Calculated values of mean nearest-neighbour distance, density of states near the Fermi level, formation energy and Fermi velocity for a set of crystals that contain copper

Each row below is one of 14 crystals that contain copper, with its mean nearest-neighbour distance, density of states near the Fermi level, formation energy and Fermi velocity as calculated by VASP 6.6.1 using LDA.

| crystal | structure | mean nearest-neighbour distance (Å) | DOS within 0.2 eV of the Fermi level (states/eV per atom) | formation energy (eV/atom) | mean Fermi velocity (×10⁵ m/s) |
|---|---|---|---|---|---|
| InCuTe2 | P4/mmm | 2.86 | 0.5 | -0.0130 | 7.367 |
| CuRu | P4/mmm | 2.51 | 1.3 | 0.4039 | 4.020 |
| Cu2AuSn | P-6m2 | 2.49 | 0.4 | 0.0814 | 9.767 |
| AlCu2Ag | F-43m | 2.57 | 0.3 | -0.0901 | 12.573 |
| AlNiCu | P3m1 | 2.43 | 0.5 | -0.1518 | 5.066 |
| CuIr | WC type | 2.61 | 1.1 | 0.1480 | 3.069 |
| CdCuPF | P-6m2 | 2.24 | 0.2 | -0.6680 | 6.786 |
| AlCuAu | half-Heusler | 2.49 | 0.4 | -0.1259 | 11.762 |
| NbCu | CsCl type | 2.66 | 0.7 | 0.2044 | 4.313 |
| TiCu | CsCl type | 2.60 | 1.4 | -0.0325 | 2.361 |
| MgCuO2 | P-6m2 | 1.99 | 0.4 | -1.9005 | 3.078 |
| CaCuO2 | P4/mmm | 2.03 | 0.2 | -2.1527 | 6.735 |
| CoCuAgIr | P3m1 | 2.57 | 1.0 | 0.1898 | 2.925 |
| NiCu3 | P4/mmm | 2.46 | 0.5 | 0.0052 | 5.278 |

Of all entries, MgCuO2 has the smallest mean nearest-neighbour distance and InCuTe2 the largest, at 1.99 Å and 2.86 Å respectively. There is a general trend in the table for the formation energy to be higher where the mean nearest-neighbour distance is larger. An example that goes the other way: the mean nearest-neighbour distance of InCuTe2 (2.86 Å) is larger than that of CuRu (2.51 Å), and still InCuTe2 has a lower formation energy, -0.0130 eV/atom compared with 0.4039 eV/atom. AlCu2Ag and Cu2AuSn also go against the tendency: AlCu2Ag has the larger mean nearest-neighbour distance of the two (2.57 Å against 2.49 Å), yet its formation energy is lower (-0.0901 eV/atom against 0.0814 eV/atom).